Computed density of states near the Fermi level and change in volume per atom of selected point defects in crystals that contain molybdenum

This table collects calculated density of states near the Fermi level and change in volume per atom for 14 point defects in crystals that contain molybdenum. All values come from PBEsol calculations carried out in the unnamed plane-wave code.

| crystal | crystal structure | defect | DOS within 0.4 eV of the Fermi level (states/eV per atom) | change in volume (%) |
|---|---|---|---|---|
| Al5Mo | P6_322 | In-doped, cell of 36 atoms | 0.20 | 1.28 |
| MoSi2 | I4/mmm | Al-doped, cell of 27 atoms | 0.20 | 0.61 |
| TiW2MoO8 | Cm | 4.17% N | 0.23 | 0.80 |
| ZrHf3Mo2N6 | R3 | Pb-doped, cell of 48 atoms | 0.38 | 1.43 |
| HfNb3Mo2N6 | P3m1 | Cr-doped, cell of 48 atoms | 0.39 | -0.18 |
| MoN | P6_3mc | 4.17% O | 0.39 | 0.15 |
| VMoB4 | Pmmm | W-doped, cell of 24 atoms | 0.46 | 1.48 |
| Ta2Mo2CN | I-4m2 | Ti-doped, cell of 30 atoms | 0.51 | 0.34 |
| Mo3Sn | Pm-3n | Ga-doped, cell of 32 atoms | 0.56 | -1.05 |
| AgMo | P2_1/m | Nb-doped, cell of 32 atoms | 0.56 | 0.32 |
| Mo | bcc | 3.12% Sr | 0.62 | 1.70 |
| Mo5Si3 | I4/mcm | 5% V | 0.64 | -0.66 |
| NiMoP | P-62m | 16.7% As | 0.67 | 1.65 |
| TiCo3Rh3Mo | P4mm | Ru-doped, cell of 32 atoms | 0.87 | 0.95 |

Sorting the crystals by density of states near the Fermi level leaves the change in volume per atom without any clear pattern.